For 11 crystals that contain cadmium, the density and band gap were obtained from PW91 calculations carried out with VASP, and the results are collected in the following table. Unlike the other columns, the mean atomic mass is determined by the formula alone and was not calculated.

| crystal | density (g/cm³) | band gap (eV) | mean atomic mass (u) |
|---|---|---|---|
| CaCdO2 (P4/mmm) | 5.12 | 0.0 | 46.1 |
| Cd2AsH (P4/mmm) | 6.59 | 0.0 | 75.2 |
| Hf2CdAg (P4mm) | 11.48 | 0.0 | 144.3 |
| Cd2AsCl (P3m1) | 4.52 | 0.0 | 83.8 |
| In2CdO4 (spinel) | 6.65 | 0.9 | 58.0 |
| Cd2SnPb2Se5 (R3m) | 7.12 | 0.4 | 115.3 |
| CdPtF6 (R-3) | 5.85 | 2.0 | 52.7 |
| CdSe (zinc blende) | 5.34 | 0.5 | 95.7 |
| Cd4Te2SeS (P2/m) | 6.64 | 0.0 | 102.0 |
| YCd3 (Fm-3m) | 7.62 | 0.0 | 106.5 |
| MgCdTeS (P3m1) | 4.13 | 0.6 | 74.1 |

The density ranges from 4.13 g/cm³ for MgCdTeS to 11.48 g/cm³ for Hf2CdAg. A higher density is usually accompanied by a higher mean atomic mass in this table. An exception is In2CdO4 compared with CdSe. Its density is higher: 6.65 g/cm³ versus 5.34 g/cm³. Its mean atomic mass is lower: 58.0 u versus 95.7 u. The lower density of CdSe compared with In2CdO4, despite its heavier atoms, follows from the volume per atom, which is 29.8 Å³ for CdSe and 14.5 Å³ for In2CdO4. A further counterexample is provided by CdPtF6 and Cd2AsCl. Although the density of CdPtF6 is higher (5.85 g/cm³ against 4.52 g/cm³), its mean atomic mass is lower, at 52.7 u as opposed to 83.8 u for Cd2AsCl. In spite of heavier atoms, Cd2AsCl falls below CdPtF6 in density, since the volume per atom of Cd2AsCl, 30.8 Å³, is greater than that of CdPtF6, 15.0 Å³. A similar density does not imply a similar mean atomic mass: In2CdO4 and Cd4Te2SeS have densities of 6.65 g/cm³ and 6.64 g/cm³ but mean atomic masses of 58.0 u and 102.0 u.

Band gaps calculated with PW91 are usually smaller than measured ones.